So we have 6 crystals that contain potassium. For each, the table shows the mean nearest-neighbour distance, band gap, maximum zone-centre phonon frequency without LO shift and minimum optical phonon frequency, calculated with SCAN. The code was VASP.

```
crystal                    mean nearest-neighbour distance (Å)  band gap (eV)  max. phonon at Γ, no LO shift (cm⁻¹)  min. optical phonon at Γ (cm⁻¹)
KMgF3 (cubic perovskite)                                 2.142           8.36                                491.90                            169.8
KMgH3 (cubic perovskite)                                 2.152           3.15                               1173.32                            184.0
KMgCl3 (cubic perovskite)                                2.674           5.33                                284.74                             48.3
KAgI2 (P-3m1)                                            3.191           2.76                                133.80                            −36.8
K3Sb (Fm-3m)                                             3.653           1.30                                123.74                             59.3
K3Bi (Fm-3m)                                             3.720           0.58                                108.30                             56.7
```

The band gap and the mean nearest-neighbour distance mostly pull in opposite directions. The crystals with the larger band gap tend to have the smaller mean nearest-neighbour distance. But look at KMgCl3 and KMgH3. KMgCl3 has the larger band gap, 5.33 eV against 3.15 eV. Yet its mean nearest-neighbour distance is larger: 2.674 Å against 2.152 Å. For the band gap, the two ends are KMgF3 at 8.36 eV and K3Bi at 0.58 eV. Now group them. Crystals that contain magnesium: 3 of them, mean band gap 5.61 eV. All the others: mean band gap 1.55 eV. The table lists phonon frequencies. A negative number in it is really an imaginary frequency. And an imaginary frequency means the structure isn't stable in this form.